Computed work function and net spin moment per atom of selected films with (0001) faces

The table lists the work function and net spin moment per atom of 16 films with (0001) faces, calculated with PBEsol in GPAW.

| crystal | crystal structure | film | work function (eV) | net moment per atom (μB) |
|---|---|---|---|---|
| Ti6SnPb(0001) | – | 10 Å, Sn at the surface | 4.3 | 0.228 |
| Fe2Ni(0001) | CdI2 type | 12.1 Å | 4.1 | 2.014 |
| Co2Cu5(0001) | – | 14 Å, Co at the surface | 5.3 | 0.491 |
| Co3Si(0001) | P6_3/mmc | 7.9 Å | 5.0 | 0.851 |
| VGe2(0001) | P6_222 | 10.9 Å | 4.3 | 0.222 |
| Fe3Ni2(0001) | R-3m | 12.1 Å | 3.9 | 1.909 |
| Ti9InSn2(0001) | – | 7 Å, Sn at the surface | 4.3 | 0.522 |
| NbCrSi4(0001) | – | 9 Å, Cr at the surface | 4.6 | 0.377 |
| TiOF(0001) | R-3m | 17.3 Å | 4.0 | 0.333 |
| Fe3Sn(0001) | P6_3/mmc | 4.3 Å | 4.6 | 1.809 |
| CrSn2(0001) | – | 7 Å, Cr at the surface | 4.2 | 1.077 |
| Co(0001) | hcp | 5.9 Å | 5.2 | 1.713 |
| Fe6SiSn(0001) | – | 8 Å, Si at the surface | 4.7 | 1.669 |
| Ce2SeO2(0001) | – | 12 Å, Se at the surface | 5.4 | 0.341 |
| Ti6AlPb(0001) | – | 10 Å, Al at the surface | 4.3 | 0.257 |
| Ni(0001) | – | 12 Å, Ni at the surface | 5.3 | 0.637 |

Sorting the crystals by work function does not produce any clear ordering in net spin moment per atom. Ce2SeO2(0001) has the largest work function of all entries, 5.4 eV, while Fe3Ni2(0001) has the smallest work function, 3.9 eV.